### Calculated density of states near the Fermi level, c-axis Drude plasma energy and c-axis phonon-limited resistivity at 300 K for crystals of space group P4/mmm

Calculations with PBEsol in the unnamed code were carried out for 15 crystals of space group P4/mmm. The table lists the resulting density of states near the Fermi level, c-axis Drude plasma energy and c-axis phonon-limited resistivity at 300 K.

\begin{tabular}{lrrr}
\hline
crystal & DOS within 0.2 eV of the Fermi level (states/eV per atom) & c-axis Drude plasma energy (eV) & c-axis phonon-limited resistivity at 300 K (μΩ cm) \\
\hline
SrAgO2 & 0.16 & 0.749 & 340.98 \\
Ta3GaRu2 & 0.66 & 2.818 & 87.43 \\
Ta3In & 0.56 & 3.010 & 42.97 \\
Ti2GaCu & 0.87 & 3.373 & 38.28 \\
TiAl3Ni2 & 0.56 & 3.780 & 18.39 \\
AlNi2Cu & 0.26 & 4.793 & 6.33 \\
CoNiSi2 & 0.52 & 5.109 & 34.45 \\
NiCu2Pt & 1.31 & 5.269 & 7.13 \\
TaAl2Cu & 0.26 & 5.317 & 6.62 \\
ZrTaAl2 & 0.56 & 5.382 & 19.64 \\
Ta2CuW & 0.86 & 5.464 & 24.82 \\
TaCo2Ru & 1.01 & 5.705 & 13.85 \\
In2Au & 0.34 & 6.508 & 16.04 \\
Pt3Ir & 1.62 & 6.689 & 13.34 \\
TaVW2 & 0.75 & 7.850 & 6.52 \\
\hline
\end{tabular}

As a rule, where the c-axis phonon-limited resistivity at 300 K was higher, the c-axis Drude plasma energy was lower. Against the tendency, In2Au shows a higher c-axis phonon-limited resistivity at 300 K than AlNi2Cu (16.04 μΩ cm vs. 6.33 μΩ cm), while its c-axis Drude plasma energy is higher (6.508 eV vs. 4.793 eV). The upper end of the c-axis phonon-limited resistivity at 300 K range was 340.98 μΩ cm, for SrAgO2. The lower end was 6.33 μΩ cm, for AlNi2Cu.